Using FLEUR, I obtained the net spin moment per atom and density of states near the Fermi level of 11 films with (0001) faces that contain cobalt at the PBEsol level. These calculated values are listed in the table. The structures used here had been relaxed with PBE in advance.

```
crystal	crystal structure	film	net moment per atom (μB)	DOS within 0.2 eV of the Fermi level (states/eV per atom)
Fe4Co(0001)	R-3m	12.3 Å	2.44	0.908
Co3Ir2(0001)	–	10 Å, Ir at the surface	1.12	1.100
Co5Ag2(0001)	–	14 Å, Ag at the surface	1.13	0.769
Co3Ir(0001)	P6_3/mmc	8.2 Å	1.42	1.351
Co3Cu2(0001)	–	10 Å, Cu at the surface	0.99	0.853
Al2Co3(0001)	–	10 Å, Al at the surface	0.85	0.884
Co(0001)	P6_3/mmc	14.1 Å	1.64	0.899
FeCo2(0001)	P-3m1	18.5 Å	1.94	1.215
FeCoPd(0001)	–	12 Å, Pd at the surface	1.55	0.836
FeCoPt(0001)	–	12 Å, Pt at the surface	1.54	0.762
Co3Mo(0001)	P6_3/mmc	8.2 Å	0.40	1.155
```

Across this set, the density of states near the Fermi level does not follow the net spin moment per atom in any clear way.